**Distance to the site's neighbours and change in volume per atom calculated for point defects in crystals that contain ruthenium**

The table below lists the distance to the site's neighbours and change in volume per atom of 8 point defects in crystals that contain ruthenium, all calculated with PET-MAD-S 1.6 in UPET.

| crystal | crystal structure | defect | mean distance to neighbours (Å) | change in volume (%) |
|---|---|---|---|---|
| IrRu5 | P-6m2 | 2.22% Ag | 2.7235 | 0.4 |
| RhRu4 | P6_3/mmc | 25% Pt | 2.7347 | 0.6 |
| ThRu2Ge2 | I4/mmm | As-doped, cell of 25 atoms | 2.4512 | -0.1 |
| RhRu5 | Pmm2 | 12.5% Ag | 2.7172 | 0.4 |
| Al2Ru | I4/mmm | Cd-doped, cell of 48 atoms | 2.8439 | 0.9 |
| Al2NiRu | P4/mmm | Ir-doped, cell of 32 atoms | 2.7218 | 0.0 |
| RuRe | P3m1 | 20% Pt | 2.7553 | 1.1 |
| NbRu3 | Cu3Au type | 25% Zr | 2.7967 | 1.3 |

- The largest change in volume per atom in the table belongs to NbRu3 with 25% Zr (1.3 %), the smallest to As-doped ThRu2Ge2 (-0.1 %).
- Crystals with a larger distance to the site's neighbours tend to have a larger change in volume per atom as well, though the rule is not without exceptions.
- Cd-doped Al2Ru is an exception: its distance to the site's neighbours is larger than that of RuRe with 20% Pt (2.8439 Å against 2.7553 Å), yet its change in volume per atom is smaller, 0.9 % against 1.1 %.
- In distance to the site's neighbours, RhRu4 with 25% Pt and Ir-doped Al2NiRu are almost alike, at 2.7347 Å and 2.7218 Å. In change in volume per atom they are not: RhRu4 with 25% Pt has 0.6 %, Ir-doped Al2NiRu has 0.0 %.